Using SIESTA 5.4.2, the lattice parameter a and formation energy of the 7 crystals of space group P2/m that contain gold collected in this table were computed with LDA. Unlike the other columns, the mean atomic mass comes from the formula alone, not from the calculations.

```
crystal   mean atomic mass (u)  a (Å)  formation energy (eV/atom)
Au3SnSb                  166.3   5.67                        0.06
In2NiAu                  121.3   5.51                       −0.16
Au3PtSn4                 157.6   5.54                       −0.21
InAu3Sb                  165.5   5.80                        0.00
AgAu3Sb                  164.1   5.71                        0.12
Al2CuAu                   78.6   4.43                       −0.21
Au3PdSb                  163.8   5.68                        0.04
```

There is a general tendency for the lattice parameter a to be larger where the mean atomic mass is higher. One deviation concerns Au3SnSb and AgAu3Sb, where the mean atomic mass is higher for Au3SnSb (166.3 u, compared with 164.1 u for AgAu3Sb) but the lattice parameter a of Au3SnSb (5.67 Å) is smaller than that of AgAu3Sb (5.71 Å). Of all entries, Al2CuAu has the smallest lattice parameter a at 4.43 Å, whereas InAu3Sb reaches 5.80 Å, the largest lattice parameter a listed.